Crystals that contain germanium: Poisson's ratio, shear modulus, volume per atom and longitudinal speed of sound

This table gives 11 crystals that contain germanium and their Poisson's ratio, shear modulus, volume per atom and longitudinal speed of sound. All values come from r2SCAN calculations run in the unnamed plane-wave code.

| crystal | structure | Poisson's ratio | shear modulus (GPa) | volume per atom (Å³) | longitudinal speed of sound (km/s) |
|---|---|---|---|---|---|
| GeSnSeS3 | C2/m | 0.239 | 31.13 | 22.6 | 4.491 |
| SiGe7 | P3m1 | 0.194 | 57.57 | 22.4 | 5.524 |
| W2SiGe3 | Amm2 | 0.170 | 169.50 | 14.6 | 6.061 |
| NbGe2 | I4/mmm | 0.176 | 124.64 | 16.3 | 6.256 |
| Co2SiGe | P2_1 | 0.282 | 106.20 | 11.3 | 6.588 |
| TiMoSi2Ge2 | F222 | 0.214 | 110.29 | 14.6 | 6.799 |
| Si7Ge5 | P3m1 | 0.204 | 63.82 | 21.2 | 6.845 |
| Si7Ge3SnC5 | Cm | 0.243 | 78.86 | 14.5 | 7.409 |
| SiGeN2O | P2_1 | 0.187 | 81.69 | 12.8 | 7.515 |
| GeC | P6_3mc | 0.167 | 162.87 | 11.9 | 8.305 |
| Ti2GeSnO8 | Immm | 0.283 | 114.43 | 10.6 | 8.345 |

Crystals with a higher longitudinal speed of sound mostly have a smaller volume per atom. Si7Ge3SnC5 and Co2SiGe are an exception. Si7Ge3SnC5 has the higher longitudinal speed of sound (7.409 km/s against 6.588 km/s). Yet its volume per atom is larger, at 14.5 Å³ against 11.3 Å³. Among these crystals, the volume per atom is largest for GeSnSeS3 and smallest for Ti2GeSnO8. The values are 22.6 Å³ and 10.6 Å³.